We calculated the maximum zone-centre phonon frequency without LO shift, elastic constant C12 and transverse speed of sound of 7 crystals that contain gallium with vdW-DF-C09, using SIESTA. The results are listed below.

```
crystal            structure  max. phonon at Γ, no LO shift (cm⁻¹)  C12 (GPa)  transverse speed of sound (km/s)
GaBP2                   P3m1                                   708       49.1                               4.6
SrGa2P2             P6_3/mmc                                   315       34.1                               3.2
AlGaSe5                  I-4                                   368        1.9                               2.2
YGaO3       cubic perovskite                                   736      112.0                               4.2
GaBP2                    R3m                                   723       50.7                               4.6
Ga2InSbAs2              P3m1                                   244       32.7                               2.3
LuGaO3      cubic perovskite                                   758      116.0                               3.5
```

- For the 3 entries that contain phosphorus, the mean transverse speed of sound comes to 4.1 km/s. The other entries average 3.0 km/s.
- Compared pair by pair, the crystal whose transverse speed of sound is higher usually has the higher elastic constant C12 too.
- The tendency does not hold for GaBP2 (P3m1) and LuGaO3. Although GaBP2 (P3m1) has a higher transverse speed of sound (4.6 km/s against 3.5 km/s), its elastic constant C12 of 49.1 GPa is lower than the 116.0 GPa of LuGaO3.